Calculated transverse speed of sound and density of crystals that contain cobalt

For 10 crystals that contain cobalt, the table gives the transverse speed of sound and density as calculated with PET-OMat-S in UPET.

```
crystal    structure  transverse speed of sound (km/s)  density (g/cm³)
AlCoCuPt        P4mm                              2.26           11.061
CoPtSiGe        Pmm2                              2.29           10.597
CoPO4         P3_121                              2.32            3.003
Co2PtSi6       P-3m1                              2.81            6.381
SrCoGe2O6       C2/c                              3.02            4.932
Co4Ni3W        P-4m2                              3.04           10.888
HfCoNiSi2      I-4m2                              3.06            8.706
Al8CoNi3       Pm-3m                              3.10            4.108
NbCo4Ir2W       Amm2                              3.12           14.301
Ti4Fe3Co       Im-3m                              3.42            6.692
```

- The density and the transverse speed of sound show no clear relation in this table.
- Of all crystals listed, Ti4Fe3Co shows the highest transverse speed of sound, at 3.42 km/s, while AlCoCuPt shows the lowest, at 2.26 km/s.
- The transverse speed of sound separates AlCoCuPt (2.26 km/s) clearly from Co4Ni3W (3.04 km/s), even though their values of density are nearly equal at 11.061 g/cm³ and 10.888 g/cm³.
- Crystals that contain platinum, 3 in number, reach a mean transverse speed of sound of 2.45 km/s, while the others reach 3.01 km/s.